### Calculated density of states near the Fermi level and change in volume per atom of point defects in crystals that contain selenium

This table contains calculated density of states near the Fermi level and change in volume per atom for 9 point defects in crystals that contain selenium. Method: rev-vdW-DF2. Code: CP2K.

\begin{tabular}{lrrrr}
\hline
crystal & crystal structure & defect & DOS within 0.4 eV of the Fermi level (states/eV per atom) & change in volume (\%) \\
\hline
TaSe2 & CdI2 type & 25\% P, −2.25\% biaxial strain in the (0001) plane & 0.432 & -4.141 \\
TaMoSe2S2 & R3m & Cl-doped, cell of 24 atoms & 0.477 & -1.589 \\
HfTeSe & P-6m2 & 12.5\% Ta & 0.456 & -1.414 \\
ZrHfTa2Se8 & P2/m & 12.5\% As & 0.349 & -0.577 \\
ZrTaSe4 & C2/c & 25\% Al & 0.374 & -0.472 \\
Cu3AsSe4 & I-42m & Mo-doped, cell of 32 atoms & 0.459 & -0.411 \\
PtTeSe & C2/m & 12.5\% In & 0.307 & 1.322 \\
TaW3Se8 & Pmm2 & 6.25\% Bi & 0.246 & 2.633 \\
NbMoSe4 & P-6m2 & Sb-doped, cell of 24 atoms & 0.297 & 3.247 \\
\hline
\end{tabular}

A higher density of states near the Fermi level mostly goes with a smaller change in volume per atom in these crystals. An exception is Mo-doped Cu3AsSe4: its density of states near the Fermi level is higher than that of TaSe2 with 25% P (0.459 states/eV per atom against 0.432 states/eV per atom), yet its change in volume per atom is larger (-0.411 % against -4.141 %). Extremes of change in volume per atom: maximum 3.247 % (Sb-doped NbMoSe4), minimum -4.141 % (TaSe2 with 25% P).